Crystals that contain selenium: elastic constant C13, maximum zone-centre phonon frequency without LO shift and longitudinal speed of sound

Below you'll find elastic constant C13, maximum zone-centre phonon frequency without LO shift and longitudinal speed of sound for 6 crystals that contain selenium. These are calculated values (LDA, run in GPAW 26.7.0).

| crystal | C13 (GPa) | max. phonon at Γ, no LO shift (cm⁻¹) | longitudinal speed of sound (km/s) |
|---|---|---|---|
| SrCu2Se2 (I4/mmm) | 53 | 194.82 | 4.080 |
| ZnCdSeS (P3m1) | 47 | 290.28 | 4.280 |
| Cd2TeSe (P3m1) | 37 | 183.71 | 3.460 |
| BPSe4 (I-4) | 34 | 613.54 | 3.695 |
| SiSe2 (I-42d) | 28 | 448.10 | 3.369 |
| CsRbMgSe2 (P-4m2) | 19 | 251.93 | 3.237 |

Of all the crystals listed, ZnCdSeS has the highest longitudinal speed of sound and CsRbMgSe2 the lowest longitudinal speed of sound: 4.280 km/s and 3.237 km/s, respectively. There is a general tendency for the elastic constant C13 to be higher where the longitudinal speed of sound is higher, with some exceptions. ZnCdSeS doesn't fit that tendency. Its longitudinal speed of sound is higher than that of SrCu2Se2 (4.280 km/s against 4.080 km/s), yet its elastic constant C13 is lower (47 GPa against 53 GPa).